Table of maximum shift of a host atom and defect formation energy for 10 point defects in crystals that contain niobium. The calculations were done in VASP with PBE.

| crystal | crystal structure | defect | max. shift of a host atom (Å) | defect formation energy (eV) |
|---|---|---|---|---|
| ZrNb3B8 | P6/mmm | Zr-on-Nb antisite, cell of 24 atoms | 0.017 | -0.818 |
| NbAlFe2 | Heusler | Nb vacancy, cell of 31 atoms | 0.043 | 4.498 |
| TaNbCN | R3m | N vacancy, cell of 27 atoms | 0.063 | 1.246 |
| TaNbPdS6 | – | Pd-on-S antisite (site 1 of 6), sheet, cell of 27 atoms | 0.097 | 1.934 |
| Hf5Nb3N8 | P2/m | Nb-on-Hf antisite (site 2 of 3), cell of 32 atoms | 0.144 | 1.312 |
| NbRu3O8 | Cmmm | Ru vacancy (site 2 of 2), cell of 23 atoms | 0.218 | 2.408 |
| LaYNb2O8 | C2 | Nb interstitial, cell of 25 atoms | 0.276 | 2.826 |
| Li2TaNbO6 | Amm2 | Nb-on-Li antisite, cell of 30 atoms | 0.278 | 3.462 |
| Ta2NbC3 | I4/mmm | C interstitial, cell of 31 atoms | 0.345 | 5.180 |
| Li2NbSbO6 | R3 | Li interstitial, cell of 41 atoms | 0.483 | -0.951 |

The C interstitial in Ta2NbC3 comes out with the highest defect formation energy, 5.180 eV. The lowest defect formation energy belongs to the Li interstitial in Li2NbSbO6, at -0.951 eV. Maximum shift of a host atom and defect formation energy look unrelated in this set, at least as far as we can tell from the table.

Defect energies are for neutral defects, with atoms exchanged with the pure elements.